The following table holds calculated values of the band gap, ionisation energy and electron affinity for 10 films with (10-10) faces. The calculations were done with PBE in GPAW. Before these calculations, the structures were relaxed with PBEsol.

| crystal | crystal structure | film | band gap (eV) | ionisation energy (eV) | electron affinity (eV) |
|---|---|---|---|---|---|
| ZnS(10-10) | wurtzite | 6.6 Å | 2.429 | 5.9 | 3.5 |
| Ga2BN3(10-10) | – | 8 Å, B at the surface | 2.143 | 6.0 | 3.8 |
| Sc2GaN3(10-10) | P-3m1 | 5.4 Å | 2.014 | 5.2 | 3.2 |
| AlGa2N3(10-10) | – | 8 Å, Al at the surface | 1.873 | 5.4 | 3.6 |
| SnO2(10-10) | P3_121 | 10.6 Å | 1.333 | 7.6 | 6.3 |
| CdTe(10-10) | wurtzite | 15.9 Å | 1.233 | 5.2 | 4.0 |
| CdSe(10-10) | wurtzite | 11.2 Å | 1.186 | 5.6 | 4.5 |
| Ge(10-10) | P6_3/mmc | 6.9 Å, H-capped | 1.048 | 4.3 | 3.3 |
| Ga2SbAs(10-10) | – | 8 Å, As at the surface | 0.731 | 5.1 | 4.4 |
| Ga3As2N(10-10) | – | 10 Å, N at the surface | 0.186 | 4.9 | 4.7 |

Where the band gap is larger, the ionisation energy is mostly higher too. This does not hold for Sc2GaN3(10-10) and CdSe(10-10). The band gap of Sc2GaN3(10-10) is larger (2.014 eV against 1.186 eV), but its ionisation energy is lower, at 5.2 eV against 5.6 eV. The ionisation energy ranges from 4.3 eV for Ge(10-10) to 7.6 eV for SnO2(10-10).